This page collects calculated gap between filled and empty levels, distance to the site's neighbours and substitution energy for 13 phosphorus-doped crystals that contain oxygen. The calculations were carried out in the unnamed code at the r2SCAN level.

```
crystal    crystal structure                     defect  gap between filled and empty levels (eV)  mean distance to neighbours (Å)  substitution energy (eV)
Sr3SnO                 Pm-3m  P-doped, cell of 35 atoms                                     0.000                             3.61                       0.4
MgZn6CdO8                 Cm  P-doped, cell of 32 atoms                                     0.000                             2.36                       4.7
InCuO2                  R-3m  P-doped, cell of 28 atoms                                     0.000                             2.02                       4.8
AlAgO2                Pna2_1  P-doped, cell of 32 atoms                                     0.308                             2.32                       5.0
GeNi2O4               spinel  P-doped, cell of 56 atoms                                     0.000                             2.14                       5.4
TiBi2O5               Cmc2_1  P-doped, cell of 32 atoms                                     0.836                             2.35                       5.6
InHO2                 Pmn2_1  P-doped, cell of 32 atoms                                     1.022                             1.93                       6.1
ZnO                rock salt  P-doped, cell of 54 atoms                                     0.000                             2.30                       6.1
MoO2                fluorite  P-doped, cell of 48 atoms                                     0.000                             2.29                       7.2
MgWO4                   P2/c  P-doped, cell of 24 atoms                                     0.936                             1.74                       7.2
LiTaO3                   R3c  P-doped, cell of 40 atoms                                     1.196                             2.42                       7.8
Sr3Al2O6              I4/mmm  P-doped, cell of 44 atoms                                     1.212                             2.24                       7.8
MgTi2O5                 Cmcm  P-doped, cell of 48 atoms                                     1.389                             2.43                       8.0
```

Crystals with a higher substitution energy tend to have a larger gap between filled and empty levels as well. P-doped ZnO and P-doped AlAgO2 go against this. Although the substitution energy of P-doped ZnO (6.1 eV) is higher than that of P-doped AlAgO2 (5.0 eV), a smaller gap between filled and empty levels is obtained for P-doped ZnO: 0.000 eV against 0.308 eV.

The defects are neutral, and their energies refer to atoms exchanged with the pure elements.